# Density and volume per atom across a set of crystals that contain antimony

In this section we turn to 16 crystals that contain antimony, whose density and volume per atom were calculated with PET-OMat-S using UPET and are set out in the table below. Unlike the other columns, the mean atomic mass requires no calculation of this kind, since it is fixed by the formula alone.

```
crystal	structure	density (g/cm³)	mean atomic mass (u)	volume per atom (Å³)
AlSbP2	P-4m2	3.467	52.7	25.23
Li2Sb	P4/nmm	3.728	45.2	20.14
GaSbP2	R3m	3.928	63.4	26.79
SrMg2Sb2	P-3m1	4.091	76.0	30.83
Ba2SbAsS6	Fm-3m	4.404	66.4	25.03
Al2B4Sb2As3P	Cm	4.520	49.7	18.26
Al2In3Sb3As2	R3m	4.875	91.4	31.12
CsBaSb4	Pm	5.058	126.2	41.43
VSbO4	I-4m2	5.069	39.4	12.92
GaInSbAs	P222_1	5.302	95.3	29.85
Ga4InSb5	Cm	5.316	100.3	31.32
Ga2In2Sb3As	Cm	5.343	101.2	31.44
GaIn2Sb2As	Pmn2_1	5.361	103.0	31.89
GeSb2Te2S2	I-4m2	5.571	90.8	27.06
LaAl2SbO6	R3	6.069	41.1	11.23
Mn3Co2PtSb3	P3m1	8.816	93.7	17.64
```

The volumes per atom range from 11.23 Å³ for LaAl2SbO6 up to 41.43 Å³ for CsBaSb4. The mean atomic mass broadly follows the volume per atom, so that crystals whose volume per atom is larger tend to have a mean atomic mass that is higher too. Compare GaSbP2 and Mn3Co2PtSb3. Although the volume per atom of GaSbP2 is larger (26.79 Å³ against 17.64 Å³), its mean atomic mass (63.4 u) is lower than the 93.7 u of Mn3Co2PtSb3.